## Computed volume per atom and density of crystals of three elements

Below are volume per atom and density of 14 crystals of three elements. They come from PET-OMAD-S+D3(BJ) calculations run in UPET. The mean atomic mass comes directly from the formula, not from the calculations.

```
crystal            volume per atom (Å³)  mean atomic mass (u)  density (g/cm³)
Na2CO3 (P6_3/mmc)                11.854                 17.66             2.47
K2CO3 (P6_3/mmc)                 15.527                 23.03             2.46
ZrSiO4 (I4_1/amd)                10.764                 30.55             4.71
Na3TeF (Pm-3m)                   19.115                 43.11             3.75
GeSeS (Pc)                       22.810                 61.22             4.46
AlCuSe2 (I-42d)                  20.619                 62.12             5.00
ZrHf3O8 (Amm2)                   10.710                 62.89             9.75
Bi2SeO5 (Aem2)                   15.254                 72.12             7.85
Ga3InAs4 (P3m1)                  23.319                 77.96             5.55
InAlSb2 (Pmn2_1)                 30.576                 96.33             5.23
Ga4InSb5 (I-4m2)                 28.615                100.25             5.82
In7Sb2As5 (R3m)                  29.010                101.56             5.81
Cd3TeSe2 (Cmc2_1)                29.032                103.80             5.94
Bi3Te2Se (P3m1)                  30.140                160.19             8.83
```

The largest volume per atom belongs to InAlSb2. The smallest belongs to ZrHf3O8. The volume per atom and the mean atomic mass tend to rise together. The tendency does not hold for K2CO3 and ZrHf3O8. K2CO3 has a larger volume per atom (15.527 Å³ vs. 10.710 Å³). Its mean atomic mass is nonetheless lower (23.03 u vs. 62.89 u).